For 16 crystals of space group Pmm2 that contain phosphorus, we calculated the densities of states near the Fermi level with PBEsol, using Quantum ESPRESSO, and the results are collected in the table below. The column for mean atomic mass is derived from each formula and does not depend on the calculations.

```
crystal      DOS within 0.2 eV of the Fermi level (states/eV per atom)  mean atomic mass (u)
CoPdAsP                                                          0.555                 67.81
AuAsPI                                                           0.461                107.44
TaWMo2P4                                                         0.434                 85.07
GaBiSbP                                                          0.380                107.86
CuAsPI                                                           0.375                 74.09
GaIn2AuP4                                                        0.368                 77.53
AgAsPI                                                           0.368                 85.17
Ca3BiP                                                           0.364                 72.04
YGaSbP                                                           0.358                 77.84
Hg3SbP                                                           0.351                150.90
Ga2Sb2P3Cl3                                                      0.302                 58.22
InSbAsP                                                          0.296                 85.62
TaVP2                                                            0.243                 73.46
Cd3SbP                                                           0.187                 97.99
Zn3SbP                                                           0.178                 69.77
GaInBiP                                                          0.119                106.12
```

Within this table, the mean atomic mass and the density of states near the Fermi level show no clear relation to each other. Of all the entries, CoPdAsP reaches the highest density of states near the Fermi level, 0.555 states/eV per atom, whereas GaInBiP shows the lowest, 0.119 states/eV per atom.

These results do not indicate whether each crystal can be made in practice, and some of the structures exist only on paper.